This table collects calculated formation energy and Young's modulus for 20 crystals that contain potassium, obtained with SevenNet-0 as implemented in SevenNet 0.13.0.

| crystal | formation energy (eV/atom) | Young's modulus (GPa) |
|---|---|---|
| KLaSn2O6 (P4/mmm) | -2.138 | 188.08 |
| K2Ba3Sr3 (R3m) | 0.084 | 14.50 |
| K2Na3CuSb2 (R3m) | -0.377 | 16.88 |
| KInIr (half-Heusler) | 0.489 | 55.46 |
| K2ZnS2O6 (R-3m) | -1.588 | 60.16 |
| KMgZn3AsO3 (Amm2) | -1.152 | 61.53 |
| KSrFe4As4 (C2/m) | -0.445 | 67.26 |
| KEuHfNbO6 (P4_2/mmc) | -2.922 | 233.87 |
| KLaCd2O4 (P4/mmm) | -1.746 | 68.63 |
| KMg3ZnAsO3 (Amm2) | -1.533 | 56.78 |
| KVS2 (R3m) | -1.013 | 58.51 |
| KLaRu2O6 (P4/mmm) | -1.723 | 145.66 |
| KLi4TaO5 (P-1) | -2.313 | 100.51 |
| K2ZrZnSe4 (F-43m) | -0.780 | 9.14 |
| K2LiAlF6 (Fm-3m) | -3.201 | 65.04 |
| RbKSn2O3 (R-3m) | -1.472 | 31.38 |
| Rb3K3Ag2O2 (P-4m2) | -0.582 | 26.98 |
| KSn2 (cubic Laves) | -0.224 | 29.30 |
| KMnS2 (C2/c) | -0.878 | 8.37 |
| K2IBr (P4/mmm) | -1.677 | 14.04 |

At 233.87 GPa, the Young's modulus of KEuHfNbO6 is the highest in the table, while KMnS2 has the lowest, 8.37 GPa. On the whole, the Young's modulus runs against the formation energy, with a higher formation energy usually accompanied by a lower Young's modulus. For KSrFe4As4 and K2IBr, the tendency is reversed. Although KSrFe4As4 has the higher formation energy (-0.445 eV/atom against -1.677 eV/atom), its Young's modulus of 67.26 GPa is higher than that of K2IBr, 14.04 GPa. Not all of these crystals need to be makeable, and calculations of this kind do not settle the question. Some exist only on paper.